The table below lists the elastic constant C11, Young's modulus and elastic constant C12 of 10 crystals of space group P6_3/mmc, calculated with SevenNet-l3i5 in SevenNet 0.13.0.

```
crystal    C11 (GPa)  Young's modulus (GPa)  C12 (GPa)
KCuAs           69.7                  34.53       46.0
Ti3GaN2        342.1                 254.60      149.1
Al5Ni2         146.2                 100.54       80.1
LiBiO2         119.4                  45.33       55.1
Ta2Al3Pt       249.6                 144.16      145.0
CdNi2Si        203.3                 128.73       97.3
Mo3SiC2        271.8                 148.18      185.6
NiPdGe         248.3                 101.08      169.7
Zn2AlInO5      220.0                 141.36      121.3
GaWN2          558.3                 169.36      378.3
```

A higher elastic constant C11 mostly goes with a higher Young's modulus in this table. Compare NiPdGe and CdNi2Si: the elastic constant C11 is 248.3 GPa for NiPdGe and 203.3 GPa for CdNi2Si, so NiPdGe has the higher elastic constant C11. Its Young's modulus, however, is lower: 101.08 GPa against 128.73 GPa. The highest Young's modulus in the table belongs to Ti3GaN2, with 254.60 GPa. The lowest belongs to KCuAs, with 34.53 GPa.